## Point defects in crystals that contain oxygen: substitution energy and gap between filled and empty levels

The substitution energy and gap between filled and empty levels in this table were calculated for 16 point defects in crystals that contain oxygen with r2SCAN. The calculations were run in the unnamed code.

```json
[
  {"crystal": "In2Si2O7", "crystal structure": "Fd-3m", "defect": "Ga-doped, cell of 44 atoms", "substitution energy (eV)": 4.625, "gap between filled and empty levels (eV)": 0.000},
  {"crystal": "La2O3", "crystal structure": "P-3m1", "defect": "H-doped, cell of 45 atoms", "substitution energy (eV)": 5.904, "gap between filled and empty levels (eV)": 0.000},
  {"crystal": "PbO2", "crystal structure": "Pa-3", "defect": "In-doped, cell of 24 atoms", "substitution energy (eV)": -0.321, "gap between filled and empty levels (eV)": 0.000},
  {"crystal": "ZrO2", "crystal structure": "P2_1/c", "defect": "In-doped, cell of 48 atoms", "substitution energy (eV)": 8.225, "gap between filled and empty levels (eV)": 0.000},
  {"crystal": "MgZnSn2O6", "crystal structure": "R3", "defect": "Sb-doped, cell of 40 atoms", "substitution energy (eV)": 2.194, "gap between filled and empty levels (eV)": 0.000},
  {"crystal": "Cu2O", "crystal structure": "Pn-3m", "defect": "F-doped, cell of 24 atoms", "substitution energy (eV)": 1.336, "gap between filled and empty levels (eV)": 0.000},
  {"crystal": "PbTiO3", "crystal structure": "P4mm", "defect": "Sb-doped, cell of 40 atoms", "substitution energy (eV)": 1.507, "gap between filled and empty levels (eV)": 0.000},
  {"crystal": "Pb3O4", "crystal structure": "Pbam", "defect": "Bi-doped, cell of 28 atoms", "substitution energy (eV)": 0.321, "gap between filled and empty levels (eV)": 0.137},
  {"crystal": "TiO2", "crystal structure": "I4_1/amd", "defect": "Bi-doped, cell of 30 atoms", "substitution energy (eV)": 8.303, "gap between filled and empty levels (eV)": 0.275},
  {"crystal": "LiNbO3", "crystal structure": "R3c", "defect": "In-doped, cell of 40 atoms", "substitution energy (eV)": 4.354, "gap between filled and empty levels (eV)": 0.479},
  {"crystal": "CaSO4", "crystal structure": "Cmcm", "defect": "In-doped, cell of 48 atoms", "substitution energy (eV)": 6.354, "gap between filled and empty levels (eV)": 0.854},
  {"crystal": "Ba2ZrTiO6", "crystal structure": "Pmm2", "defect": "V-doped, cell of 40 atoms", "substitution energy (eV)": 2.307, "gap between filled and empty levels (eV)": 0.915},
  {"crystal": "LiLa2FeO6", "crystal structure": "R-3", "defect": "S-doped, cell of 40 atoms", "substitution energy (eV)": 3.811, "gap between filled and empty levels (eV)": 0.962},
  {"crystal": "AlAgO2", "crystal structure": "R-3m", "defect": "Ga-doped, cell of 28 atoms", "substitution energy (eV)": 3.114, "gap between filled and empty levels (eV)": 1.770},
  {"crystal": "InGaZnO4", "crystal structure": "R3m", "defect": "Mg-doped, cell of 49 atoms", "substitution energy (eV)": -2.625, "gap between filled and empty levels (eV)": 1.916},
  {"crystal": "MgSiO3", "crystal structure": "Pnma", "defect": "Se-doped, cell of 40 atoms", "substitution energy (eV)": 8.761, "gap between filled and empty levels (eV)": 4.603}
]
```

In this table, the substitution energy and the gap between filled and empty levels show no clear relation to each other.

These are neutral defects, and the energies assume that atoms are exchanged with the pure elements.